Crystals of space group P4mm: calculated Fermi velocity and maximum atomic spin moment

Listed here are 10 crystals of space group P4mm together with their Fermi velocity and maximum atomic spin moment, as calculated in FLEUR at the LDA (VWN) level. The geometries come from an earlier relaxation with PBE.

| crystal | mean Fermi velocity (×10⁵ m/s) | max. spin moment of an atom (μB) |
|---|---|---|
| FeCoSiGe | 2.552 | 0.0 |
| CoNiSiGe | 3.487 | 0.2 |
| CoRuSiGe | 2.859 | 0.3 |
| TiCoRuW | 2.981 | 0.4 |
| TiTaCoRu | 2.678 | 0.7 |
| TiNbCoRu | 2.511 | 0.9 |
| Co2CuPd | 3.168 | 1.8 |
| FeCo2Pd | 3.226 | 2.8 |
| FePdRh2 | 2.671 | 2.8 |
| MnCo2Pd | 2.809 | 3.4 |

Within this set, the Fermi velocity and the maximum atomic spin moment vary largely independently of each other. MnCo2Pd has the largest maximum atomic spin moment in the table, at 3.4 μB, while FeCoSiGe has the smallest, at 0.0 μB.